Computed formation energy and Debye temperature for a set of crystals of space group Aem2

Calculated values of the formation energy and Debye temperature are presented for 8 crystals of space group Aem2. The calculations were carried out with MACE at the MACE-MPA-0 level. The synthesisability of all these crystals cannot be assessed from such calculations, and certain of them are known only as hypothetical structures.

```
crystal	formation energy (eV/atom)	elastic Debye temperature (K)
ZnCdSn2Sb4	-0.0258	149
In2CdTe2Se2	-0.4915	159
CaCu2GeTe4	-0.4013	175
Mg2ZnHgTe3Se	-0.6582	180
CsErSe3S	-1.1703	195
ZnAg2SnS4	-0.3834	206
AlGa	0.0742	245
Mg2SiSnN4	-0.7423	577
```

Comparison of the formation energy with the Debye temperature reveals no consistent trend across these crystals. The highest formation energy in the table belongs to AlGa (0.0742 eV/atom), and the lowest to CsErSe3S (-1.1703 eV/atom). Among the 3 crystals that contain selenium, the mean formation energy is -0.7733 eV/atom. The remaining crystals have a mean of -0.2957 eV/atom.